### Volume per atom, maximum zone-centre phonon frequency without LO shift and formation energy calculated for crystals that contain bromine

We calculated the volume per atom, maximum zone-centre phonon frequency without LO shift and formation energy of 15 crystals that contain bromine with PET-OMat-S+D3(BJ) in UPET. The table gives the values. The mean atomic mass was taken from the chemical formula and was not calculated.

```json
[
  {"crystal": "CsBr", "structure": "rock salt", "mean atomic mass (u)": 106.41, "volume per atom (Å³)": 48.1, "max. phonon at Γ, no LO shift (cm⁻¹)": 72.36, "formation energy (eV/atom)": -2.03},
  {"crystal": "NaBr", "structure": "rock salt", "mean atomic mass (u)": 51.45, "volume per atom (Å³)": 25.6, "max. phonon at Γ, no LO shift (cm⁻¹)": 146.84, "formation energy (eV/atom)": -1.83},
  {"crystal": "MgPbBr2Cl2", "structure": "Cm", "mean atomic mass (u)": 77.04, "volume per atom (Å³)": 28.5, "max. phonon at Γ, no LO shift (cm⁻¹)": 257.01, "formation energy (eV/atom)": -1.59},
  {"crystal": "Mg2SnBr6", "structure": "C2/m", "mean atomic mass (u)": 71.86, "volume per atom (Å³)": 28.9, "max. phonon at Γ, no LO shift (cm⁻¹)": 286.40, "formation energy (eV/atom)": -1.52},
  {"crystal": "Cs2ZnSnBr6", "structure": "I4/m", "mean atomic mass (u)": 92.93, "volume per atom (Å³)": 34.2, "max. phonon at Γ, no LO shift (cm⁻¹)": 168.55, "formation energy (eV/atom)": -1.48},
  {"crystal": "Zr2I3Br3", "structure": "Pm", "mean atomic mass (u)": 100.36, "volume per atom (Å³)": 33.6, "max. phonon at Γ, no LO shift (cm⁻¹)": 238.77, "formation energy (eV/atom)": -1.48},
  {"crystal": "Rb2SnPbBr6", "structure": "P4/mmm", "mean atomic mass (u)": 97.63, "volume per atom (Å³)": 40.1, "max. phonon at Γ, no LO shift (cm⁻¹)": 159.92, "formation energy (eV/atom)": -1.45},
  {"crystal": "TiPbBr6", "structure": "R3", "mean atomic mass (u)": 91.81, "volume per atom (Å³)": 32.0, "max. phonon at Γ, no LO shift (cm⁻¹)": 232.25, "formation energy (eV/atom)": -1.34},
  {"crystal": "ScAuBr4", "structure": "C2/m", "mean atomic mass (u)": 93.59, "volume per atom (Å³)": 29.2, "max. phonon at Γ, no LO shift (cm⁻¹)": 263.39, "formation energy (eV/atom)": -1.29},
  {"crystal": "SnPbBr6", "structure": "R3", "mean atomic mass (u)": 100.67, "volume per atom (Å³)": 34.1, "max. phonon at Γ, no LO shift (cm⁻¹)": 195.52, "formation energy (eV/atom)": -1.04},
  {"crystal": "SrPbAsBr", "structure": "Pmm2", "mean atomic mass (u)": 112.41, "volume per atom (Å³)": 42.5, "max. phonon at Γ, no LO shift (cm⁻¹)": 176.99, "formation energy (eV/atom)": -0.84},
  {"crystal": "SbSBr", "structure": "Pnma", "mean atomic mass (u)": 77.91, "volume per atom (Å³)": 26.1, "max. phonon at Γ, no LO shift (cm⁻¹)": 314.69, "formation energy (eV/atom)": -0.65},
  {"crystal": "In2PBr", "structure": "Pmn2_1", "mean atomic mass (u)": 85.13, "volume per atom (Å³)": 28.9, "max. phonon at Γ, no LO shift (cm⁻¹)": 273.37, "formation energy (eV/atom)": -0.36},
  {"crystal": "Re3Te2Se2Br", "structure": "P-1", "mean atomic mass (u)": 131.46, "volume per atom (Å³)": 25.0, "max. phonon at Γ, no LO shift (cm⁻¹)": 273.32, "formation energy (eV/atom)": -0.31},
  {"crystal": "H2C9S2Br2N2", "structure": "P-1", "mean atomic mass (u)": 21.30, "volume per atom (Å³)": 14.2, "max. phonon at Γ, no LO shift (cm⁻¹)": 3120.20, "formation energy (eV/atom)": 0.08}
]
```

Crystals with a larger volume per atom mostly had a lower maximum zone-centre phonon frequency without LO shift. Zr2I3Br3 did not follow this tendency. Its volume per atom was larger than that of NaBr (33.6 Å³ against 25.6 Å³), yet its maximum zone-centre phonon frequency without LO shift was higher, at 238.77 cm⁻¹ against 146.84 cm⁻¹. The highest maximum zone-centre phonon frequency without LO shift in the table was found for H2C9S2Br2N2 (3120.20 cm⁻¹), the lowest maximum zone-centre phonon frequency without LO shift for CsBr (72.36 cm⁻¹). Whether all of these crystals can be made was not settled by these calculations. Some of them exist only on paper.